**Calculated elastic constant C33, formation energy and elastic constant C11 of crystals of space group P4mm that contain oxygen**

Calculations with SevenNet-l3i5+D3(BJ) in SevenNet have now been completed for 8 crystals of space group P4mm that contain oxygen, and the table presents the resulting elastic constant C33, formation energy and elastic constant C11.

| crystal | C33 (GPa) | formation energy (eV/atom) | C11 (GPa) |
|---|---|---|---|
| AgBiO2 | 40.68 | −0.6398 | 59.8 |
| AgSbO2 | 91.13 | −0.7224 | 59.4 |
| ZnSnO2 | 15.98 | −1.1729 | 98.2 |
| MgGeO3 | 155.57 | −1.9496 | 199.9 |
| TiSnO3 | 65.23 | −2.3388 | 154.0 |
| Li2TaNbO6 | 160.42 | −2.5338 | 306.2 |
| LuScI2O2 | 35.91 | −2.8323 | 127.6 |
| Sr2HfTiO6 | 225.07 | −3.3369 | 287.3 |

The values of elastic constant C11 are bounded by those of Li2TaNbO6 and AgSbO2, at 306.2 GPa and 59.4 GPa respectively. Where the formation energy is higher, the elastic constant C11 is usually lower. The comparison of MgGeO3 with LuScI2O2 runs against this tendency. Although the formation energy of MgGeO3 is higher, at −1.9496 eV/atom compared with −2.8323 eV/atom, its elastic constant C11 of 199.9 GPa is higher than the 127.6 GPa of LuScI2O2.